**Computed mean nearest-neighbour distance, Young's modulus, band gap and bulk modulus for crystals that contain arsenic**

The table holds 10 crystals that contain arsenic. It lists their mean nearest-neighbour distance, Young's modulus, band gap and bulk modulus. GPAW 26.7.0 was used to compute these with PBE+D3(BJ).

| crystal | mean nearest-neighbour distance (Å) | Young's modulus (GPa) | band gap (eV) | bulk modulus (GPa) |
|---|---|---|---|---|
| Al3AsP2 (I-4m2) | 2.384 | 113.6 | 1.5 | 83 |
| AlAs (zinc blende) | 2.456 | 101.9 | 1.4 | 73 |
| ZrAsBr (P3m1) | 2.682 | 52.4 | 1.3 | 32 |
| Ga4AsP3 (P-43m) | 2.392 | 120.3 | 1.3 | 82 |
| Ga2AsP (P-4m2) | 2.408 | 114.4 | 1.0 | 77 |
| Ga3As2P (P3m1) | 2.421 | 110.8 | 0.7 | 75 |
| GaAs (zinc blende) | 2.469 | 103.6 | 0.4 | 70 |
| PtAs2 (Pa-3) | 2.452 | 224.9 | 0.2 | 151 |
| AsP (R3m) | 2.428 | 117.5 | 0.0 | 61 |
| InAs (zinc blende) | 2.643 | 65.8 | 0.0 | 55 |

The bulk modulus mostly grows with the Young's modulus. A few crystals may break this pattern. An exception: AsP has a Young's modulus of 117.5 GPa, above the 110.8 GPa of Ga3As2P. Its bulk modulus, 61 GPa, is lower than the 75 GPa of Ga3As2P. Of all crystals here, PtAs2 has the highest Young's modulus. Its value is 224.9 GPa. The lowest Young's modulus is that of ZrAsBr, at 52.4 GPa. With PBE+D3(BJ), calculated band gaps tend to be smaller than measured band gaps.